## Films that contain palladium: surface energy, work function and density of states near the Fermi level

This table lists 16 films that contain palladium with their surface energy, work function and density of states near the Fermi level. All values were calculated with r2SCAN in GPAW.

```json
[
  {"crystal": "BaPdAs(11-20)", "crystal structure": "P-6m2", "film": "6.5 Å", "surface energy (J/m²)": 0.857, "work function (eV)": 3.022, "DOS within 0.2 eV of the Fermi level (states/eV per atom)": 0.987},
  {"crystal": "PdF2(001)", "crystal structure": "rutile", "film": "8.7 Å", "surface energy (J/m²)": 0.619, "work function (eV)": 5.358, "DOS within 0.2 eV of the Fermi level (states/eV per atom)": 0.709},
  {"crystal": "TiPdSi2(010)", "crystal structure": "P2_1/m", "film": "7.0 Å", "surface energy (J/m²)": 1.419, "work function (eV)": 4.555, "DOS within 0.2 eV of the Fermi level (states/eV per atom)": 0.559},
  {"crystal": "Pd4S(001)", "crystal structure": "P-42_1c", "film": "11.1 Å", "surface energy (J/m²)": 1.343, "work function (eV)": 4.682, "DOS within 0.2 eV of the Fermi level (states/eV per atom)": 0.539},
  {"crystal": "PdTe(11-20)", "crystal structure": "NiAs type", "film": "8.3 Å", "surface energy (J/m²)": 0.497, "work function (eV)": 4.848, "DOS within 0.2 eV of the Fermi level (states/eV per atom)": 0.504},
  {"crystal": "NiPdGe2(100)", "crystal structure": "Pmn2_1", "film": "7.0 Å", "surface energy (J/m²)": 1.357, "work function (eV)": 4.600, "DOS within 0.2 eV of the Fermi level (states/eV per atom)": 0.452},
  {"crystal": "TiPdGe(10-10)", "crystal structure": "P-62m", "film": "18.9 Å", "surface energy (J/m²)": 1.698, "work function (eV)": 4.408, "DOS within 0.2 eV of the Fermi level (states/eV per atom)": 0.438},
  {"crystal": "PdSn(100)", "crystal structure": "Pnma", "film": "9.1 Å", "surface energy (J/m²)": 1.278, "work function (eV)": 4.441, "DOS within 0.2 eV of the Fermi level (states/eV per atom)": 0.376},
  {"crystal": "SrPd2As2(100)", "crystal structure": "I4/mmm", "film": "8.7 Å", "surface energy (J/m²)": 0.830, "work function (eV)": 3.895, "DOS within 0.2 eV of the Fermi level (states/eV per atom)": 0.373},
  {"crystal": "PdSn4(110)", "crystal structure": "Ccce", "film": "5.6 Å", "surface energy (J/m²)": 0.490, "work function (eV)": 4.502, "DOS within 0.2 eV of the Fermi level (states/eV per atom)": 0.363},
  {"crystal": "PdPtSi2(010)", "crystal structure": "Pmn2_1", "film": "16.6 Å", "surface energy (J/m²)": 1.650, "work function (eV)": 4.936, "DOS within 0.2 eV of the Fermi level (states/eV per atom)": 0.349},
  {"crystal": "LiMgPdSn(110)", "crystal structure": "F-43m", "film": "9.1 Å", "surface energy (J/m²)": 0.858, "work function (eV)": 3.612, "DOS within 0.2 eV of the Fermi level (states/eV per atom)": 0.318},
  {"crystal": "NiPdSi2(100)", "crystal structure": "P2_1", "film": "13.5 Å", "surface energy (J/m²)": 0.768, "work function (eV)": 4.873, "DOS within 0.2 eV of the Fermi level (states/eV per atom)": 0.313},
  {"crystal": "Pd6Si2Ge(10-10)", "crystal structure": "P-62m", "film": "5.7 Å", "surface energy (J/m²)": 1.531, "work function (eV)": 4.724, "DOS within 0.2 eV of the Fermi level (states/eV per atom)": 0.287},
  {"crystal": "PdAs2(001)", "crystal structure": "Pa-3", "film": "12.0 Å", "surface energy (J/m²)": 0.875, "work function (eV)": 5.117, "DOS within 0.2 eV of the Fermi level (states/eV per atom)": 0.255},
  {"crystal": "PdIrGe2(010)", "crystal structure": "Pmc2_1", "film": "12.4 Å", "surface energy (J/m²)": 1.576, "work function (eV)": 4.383, "DOS within 0.2 eV of the Fermi level (states/eV per atom)": 0.208}
]
```

- The highest surface energy in the table belongs to TiPdGe(10-10), at 1.698 J/m², and the lowest to PdSn4(110), at 0.490 J/m².
- In this table, density of states near the Fermi level and surface energy show no clear relation.
- Of the entries, 4 contain germanium. Their mean surface energy is 1.540 J/m², while the remaining crystals average 0.957 J/m².